Table of shear modulus, lattice parameter c, transverse speed of sound and Poisson's ratio for crystals of space group I-4

Using SevenNet 0.13.0 with SevenNet-0+D3(BJ), shear modulus, lattice parameter c, transverse speed of sound and Poisson's ratio were calculated for 7 crystals of space group I-4. The table gives the results.

| crystal | shear modulus (GPa) | c (Å) | transverse speed of sound (km/s) | Poisson's ratio |
|---|---|---|---|---|
| MgCdGe2As4 | 13 | 11.14 | 1.7 | 0.392 |
| ZrHfTiGeO8 | 55 | 10.52 | 2.8 | 0.381 |
| ZnAlGaSiAs4 | 24 | 11.16 | 2.3 | 0.339 |
| ZrHfGe2O8 | 83 | 10.57 | 3.4 | 0.333 |
| In2HgS4 | 13 | 11.11 | 1.6 | 0.326 |
| YNbSi2O8 | 82 | 10.70 | 4.0 | 0.309 |
| BSbO4 | 21 | 7.19 | 2.3 | 0.248 |

At 4.0 km/s, the transverse speed of sound of YNbSi2O8 is the highest in the set, while In2HgS4 sits at the bottom with 1.6 km/s. Crystals with a higher transverse speed of sound mostly have a higher shear modulus as well, though not in every case. Compare YNbSi2O8 with ZrHfGe2O8. The transverse speed of sound of YNbSi2O8 is 4.0 km/s, that of ZrHfGe2O8 3.4 km/s, and yet the shear modulus of YNbSi2O8 (82 GPa) is lower than that of ZrHfGe2O8 (83 GPa). The 4 crystals that contain oxygen have a mean transverse speed of sound of 3.1 km/s. The others average 1.9 km/s.